# Table of lattice parameter a and density: crystals of space group I-42m that contain sulfur

The table lists lattice parameter a and density for 6 crystals of space group I-42m that contain sulfur, calculated with AM05 in VASP. Mean atomic masses are fixed by the formulas and need no calculation.

| crystal | mean atomic mass (u) | a (Å) | density (g/cm³) |
|---|---|---|---|
| Cu2ZnSnS4 | 54.9 | 5.3881 | 4.7 |
| Zn2InCuS4 | 54.7 | 5.4357 | 4.5 |
| Zn2GaCuS4 | 49.0 | 5.3353 | 4.3 |
| Cu2HgSnS4 | 71.8 | 5.5544 | 5.7 |
| Cu3SbS4 | 55.1 | 5.3491 | 4.8 |
| Zn2AlCuS4 | 43.7 | 5.3208 | 3.9 |

- By and large, the crystals with the higher mean atomic mass are also those with the larger lattice parameter a.
- Compare Cu3SbS4 with Zn2InCuS4. With 55.1 u, Cu3SbS4 has the higher mean atomic mass (against 54.7 u), yet its lattice parameter a of 5.3491 Å is smaller than the 5.4357 Å of Zn2InCuS4.
- Replacing one element by its heavier group neighbours raises the lattice parameter a each time: Zn2AlCuS4 5.3208 Å, Zn2GaCuS4 5.3353 Å, Zn2InCuS4 5.4357 Å.